### Distance to the site's neighbours and change in volume per atom in a set of silicon-doped crystals

VASP 6.6.1 was used with PBE for all entries. The table holds distance to the site's neighbours and change in volume per atom. It covers 9 silicon-doped crystals.

| crystal | crystal structure | defect | mean distance to neighbours (Å) | change in volume (%) |
|---|---|---|---|---|
| Sc3InN4 | P4/mmm | Si-doped, −2.4% biaxial strain in the (001) plane, cell of 32 atoms | 2.610 | 9.3 |
| Al6C3N2 | R-3m | Si-doped, cell of 33 atoms | 2.347 | 5.0 |
| B6Sb5N | P31m | Si-doped, cell of 36 atoms | 1.881 | 2.5 |
| NbPO5 | P4/nmm | Si-doped, cell of 28 atoms | 1.628 | 0.6 |
| In4As3P | P-43m | Si-doped, cell of 32 atoms | 2.607 | 0.4 |
| Hf3As2S3 | P-62m | Si-doped, cell of 24 atoms | 2.855 | -0.6 |
| InSb | wurtzite | Si-doped, cell of 36 atoms | 2.682 | -0.9 |
| ZrHfAl4C5 | R3m | Si-doped, cell of 33 atoms | 1.906 | -1.1 |
| In2AsP | R3m | Si-doped, cell of 28 atoms | 2.369 | -1.6 |

Sort the crystals by distance to the site's neighbours. The change in volume per atom then shows no clear order. The top value of the distance to the site's neighbours belongs to Si-doped Hf3As2S3: 2.855 Å. The bottom value belongs to Si-doped NbPO5: 1.628 Å.